## Values of Fermi velocity and density of states near the Fermi level in crystals that contain cobalt

What follows is a table of Fermi velocity and density of states near the Fermi level for 18 crystals that contain cobalt, computed with WC in Quantum ESPRESSO 7.5. Before these calculations, the structures were relaxed with PBE, which is a different method from the one used for the values here. The mean atomic mass is fixed by the formula, so it is not something the calculations produced.

| crystal | structure | mean Fermi velocity (×10⁵ m/s) | mean atomic mass (u) | DOS within 0.2 eV of the Fermi level (states/eV per atom) |
|---|---|---|---|---|
| CoRh | CsCl type | 2.974 | 80.92 | 1.50 |
| CoRh | WC type | 3.669 | 80.92 | 1.06 |
| MnCo3 | P-6m2 | 2.658 | 57.93 | 1.34 |
| CoCu | WC type | 3.205 | 61.24 | 1.02 |
| CoNiSi | half-Heusler | 1.919 | 48.57 | 1.61 |
| Fe2CoPd | P4/mmm | 3.413 | 69.26 | 0.68 |
| La2CoNi | R3m | 2.124 | 98.86 | 1.20 |
| Al2CoNi | P4/mmm | 4.425 | 42.90 | 0.52 |
| CoNi2Pt | P4mm | 2.772 | 92.85 | 1.31 |
| CoCuAg2 | P-6m2 | 4.152 | 84.55 | 0.79 |
| FeCo3 | P-6m2 | 2.721 | 58.16 | 0.98 |
| Co3Pd | P-6m2 | 2.902 | 70.80 | 1.03 |
| CoPd | WC type | 3.280 | 82.68 | 1.06 |
| Co3Ru | P-6m2 | 2.840 | 69.47 | 1.19 |
| AlCo3 | P-6m2 | 2.974 | 50.95 | 0.78 |
| Al2CoRh | P4/mmm | 3.708 | 53.95 | 0.38 |
| MnFe2Co | P3m1 | 2.658 | 56.39 | 1.29 |
| Co3Pd | R-3m | 2.872 | 70.80 | 1.16 |

The density of states near the Fermi level is highest for CoNiSi (1.61 states/eV per atom) and lowest for Al2CoRh (0.38 states/eV per atom). There is a tendency for a higher Fermi velocity to go with a lower density of states near the Fermi level. It is a tendency, not a strict rule. Compare CoRh (CsCl type) with FeCo3: the Fermi velocity is 2.974 ×10⁵ m/s for CoRh (CsCl type) and 2.721 ×10⁵ m/s for FeCo3, so CoRh (CsCl type) has the higher Fermi velocity. Even so, its density of states near the Fermi level of 1.50 states/eV per atom is higher than the 0.98 states/eV per atom of FeCo3. If you separate out the 3 crystals that contain aluminium, their mean density of states near the Fermi level is 0.56 states/eV per atom, compared with 1.15 states/eV per atom for the rest.